Exercise: longitudinal speed of sound, elastic constant C44, elastic constant C11 and minimum optical phonon frequency for crystals of space group I4mm

This exercise uses 6 crystals of space group I4mm. Their longitudinal speed of sound, elastic constant C44, elastic constant C11 and minimum optical phonon frequency come from calculations with PET-OMat-S in UPET.

<table>
<tr><th>crystal</th><th>longitudinal speed of sound (km/s)</th><th>C44 (GPa)</th><th>C11 (GPa)</th><th>min. optical phonon at Γ (cm⁻¹)</th></tr>
<tr><td>Ti2VC2N</td><td>9.71</td><td>159.8</td><td>506.16</td><td>227</td></tr>
<tr><td>AlCoRu</td><td>6.11</td><td>144.3</td><td>252.90</td><td>201</td></tr>
<tr><td>MnAlMo</td><td>6.74</td><td>115.1</td><td>321.61</td><td>242</td></tr>
<tr><td>TiCoNiSi6</td><td>7.31</td><td>92.3</td><td>208.93</td><td>138</td></tr>
<tr><td>Ni6SiTe2</td><td>4.64</td><td>57.4</td><td>179.55</td><td>75</td></tr>
<tr><td>NaRhGe3</td><td>3.93</td><td>14.6</td><td>78.14</td><td>85</td></tr>
</table>

As a rule, the longitudinal speed of sound is higher in the crystals whose elastic constant C11 is higher. The rule is not strict. Not every pair follows the trend. Take AlCoRu and TiCoNiSi6, with an elastic constant C11 of 252.90 GPa and 208.93 GPa. The longitudinal speed of sound values are 6.11 km/s and 7.31 km/s. So the longitudinal speed of sound of AlCoRu is lower, against the trend. Of all the crystals, Ti2VC2N has the highest longitudinal speed of sound. It is 9.71 km/s. At the other end stands NaRhGe3, with 3.93 km/s.